Formation energy and mean nearest-neighbour distance for a set of crystals of three elements

The table lists formation energy and mean nearest-neighbour distance for 9 crystals of three elements, calculated with r2SCAN in VASP.

| crystal | structure | formation energy (eV/atom) | mean nearest-neighbour distance (Å) |
|---|---|---|---|
| Si2Ge7Sn3 | Cm | 0.10 | 2.4884 |
| Mo3B2C | Amm2 | −0.07 | 1.9052 |
| AlCu2Ag | Heusler | −0.07 | 2.6090 |
| GaInTe2 | I222 | −0.31 | 2.8861 |
| LaNi2Pd3 | Cmmm | −0.47 | 2.6371 |
| TiPt6Si2 | P-6 | −0.67 | 2.4895 |
| ScGaN2 | P4/mmm | −1.12 | 2.1928 |
| Ti5Se2S2 | C2/m | −1.31 | 2.5073 |
| YGaO3 | R3c | −2.99 | 2.0066 |

Sorting the entries by formation energy does not produce any clear trend in mean nearest-neighbour distance. Mean formation energy: −1.47 eV/atom for the 3 crystals that contain gallium, −0.42 eV/atom for the remaining ones. The formation energy ranges from −2.99 eV/atom for YGaO3 to 0.10 eV/atom for Si2Ge7Sn3.